Crystals of space group C2/m that contain germanium: calculated Young's modulus and maximum zone-centre phonon frequency without LO shift

This table records the calculated Young's modulus and maximum zone-centre phonon frequency without LO shift for 14 crystals of space group C2/m that contain germanium. All calculations were done with MACE-MPA-0 in MACE.

| crystal | Young's modulus (GPa) | max. phonon at Γ, no LO shift (cm⁻¹) |
|---|---|---|
| SiGe3Sn2N8 | 299.59 | 740.24 |
| NbReGe4 | 234.59 | 213.55 |
| Co4NiPdGe2O8 | 161.70 | 689.58 |
| Zn6GeO7 | 140.49 | 469.94 |
| Pd4SiGe | 104.60 | 295.95 |
| LaTaGe2O6 | 97.57 | 756.44 |
| Cd2GeSn2O8 | 97.44 | 699.32 |
| Mg6ZnGeSe8 | 95.94 | 284.56 |
| Pt4SiGe | 95.58 | 352.76 |
| Ge7TeSe6 | 82.53 | 178.79 |
| Ge4Te2SeS | 81.82 | 172.40 |
| Ge3Sn2Te5 | 63.86 | 136.76 |
| CaYAgGe | 61.32 | 184.65 |
| GeBiSbTe4 | 28.53 | 142.52 |

SiGe3Sn2N8 gave the highest Young's modulus of all the crystals listed (299.59 GPa), and GeBiSbTe4 gave the lowest Young's modulus (28.53 GPa). Across the table, the maximum zone-centre phonon frequency without LO shift was generally higher for crystals whose Young's modulus was higher.

Comparing NbReGe4 with Cd2GeSn2O8 went against the tendency: the Young's modulus of NbReGe4 was higher (234.59 GPa against 97.44 GPa), yet its maximum zone-centre phonon frequency without LO shift was lower (213.55 cm⁻¹ against 699.32 cm⁻¹). Likewise, LaTaGe2O6 had a maximum zone-centre phonon frequency without LO shift of 756.44 cm⁻¹ while Co4NiPdGe2O8 had one of 689.58 cm⁻¹, which was lower, even though Co4NiPdGe2O8 had the higher Young's modulus (161.70 GPa against 97.57 GPa). Splitting the table gave a mean Young's modulus of 64.19 GPa for the 4 crystals that contain tellurium and of 138.88 GPa for the rest.